# Crystals that contain magnesium: volume per atom, bulk modulus, density and shear modulus

Here are the calculated volume per atom, bulk modulus, density and shear modulus of 6 crystals that contain magnesium. Method: PBE+D3, run in CP2K.

| crystal | volume per atom (Å³) | bulk modulus (GPa) | density (g/cm³) | shear modulus (GPa) |
|---|---|---|---|---|
| MgCd3O4 (Pm-3m) | 12.84 | 128.51 | 6.88 | 53.80 |
| MgCdO2 (P4/mmm) | 11.97 | 133.20 | 5.85 | 67.03 |
| Mg3CdO4 (Pm-3m) | 10.95 | 136.78 | 4.73 | 85.87 |
| Mg3ZnSe4 (Pm-3m) | 20.48 | 67.00 | 4.60 | 46.16 |
| Mg3ZnSe2S2 (P4/mmm) | 19.03 | 72.81 | 3.93 | 51.36 |
| Mg3ZnS4 (Pm-3m) | 17.58 | 79.51 | 3.15 | 56.99 |

Ranking the crystals by bulk modulus gives the list by volume per atom turned upside down. Of the crystals, 3 contain cadmium. Their mean bulk modulus is 132.83 GPa, against 73.11 GPa for the others. Of all crystals here, Mg3CdO4 has the highest bulk modulus (136.78 GPa) and Mg3ZnSe4 the lowest bulk modulus (67.00 GPa).